Calculated defect formation energy and maximum shift of a host atom for carbon vacancies in crystals that contain nitrogen

The table below lists the defect formation energy and maximum shift of a host atom of 14 carbon vacancies in crystals that contain nitrogen, all calculated with PBEsol in VASP.

| crystal | crystal structure | defect | defect formation energy (eV) | max. shift of a host atom (Å) |
|---|---|---|---|---|
| Ti3CN2 | I4/mmm | C vacancy, cell of 29 atoms | 0.982 | 0.14 |
| BaC2S2N2 | C2/c | C vacancy, cell of 27 atoms | 1.820 | 1.10 |
| Hf2NbCN2 | P3m1 | C vacancy, cell of 23 atoms | 1.557 | 0.08 |
| TaNb2CN2 | P-6m2 | C vacancy, +1.5% biaxial strain in the (0001) plane, cell of 23 atoms | 2.130 | 0.03 |
| Ta6C2N | P312 | C vacancy (site 2 of 2), cell of 26 atoms | 2.481 | 0.03 |
| Ta3Nb2CN4 | P3m1 | C vacancy, cell of 39 atoms | 2.135 | 0.03 |
| Hf2Ti4C3N3 | Cm | C vacancy (next to 1 Hf and 5 Ti), cell of 35 atoms | 0.808 | 0.14 |
| TaNbCN | P3m1 | C vacancy (next to 6 Ta), cell of 31 atoms | 1.520 | 0.08 |
| Nb2CN | Imma | C vacancy (site 2 of 2), cell of 31 atoms | −0.016 | 0.08 |
| In4CN3 | Pm-3m | C vacancy, cell of 31 atoms | −2.925 | 0.11 |
| HfTi2CN2 | P-3m1 | C vacancy, cell of 23 atoms | 1.244 | 0.10 |
| Hf2TiC2N | I4mm | C vacancy (next to 5 Hf and 1 Ti), cell of 29 atoms | 1.225 | 0.15 |
| Zr2Hf2C3N | R-3m | C vacancy (next to 3 Hf and 3 Zr), cell of 31 atoms | 1.862 | 0.08 |
| Hf4C3N | R-3m | C vacancy (site 1 of 2), cell of 31 atoms | 2.001 | 0.07 |

At the upper end of the defect formation energy range is the C vacancy in Ta6C2N, with 2.481 eV. At the lower end is the C vacancy in In4CN3, with −2.925 eV. On the whole, defect formation energy and maximum shift of a host atom move in opposite directions here: a higher defect formation energy usually comes with a smaller maximum shift of a host atom. One exception is the C vacancy in BaC2S2N2. Its defect formation energy is higher than that of the C vacancy in Nb2CN (1.820 eV against −0.016 eV), yet its maximum shift of a host atom is larger (1.10 Å against 0.08 Å). These are neutral defects, and the energies assume atoms are exchanged with the pure elements.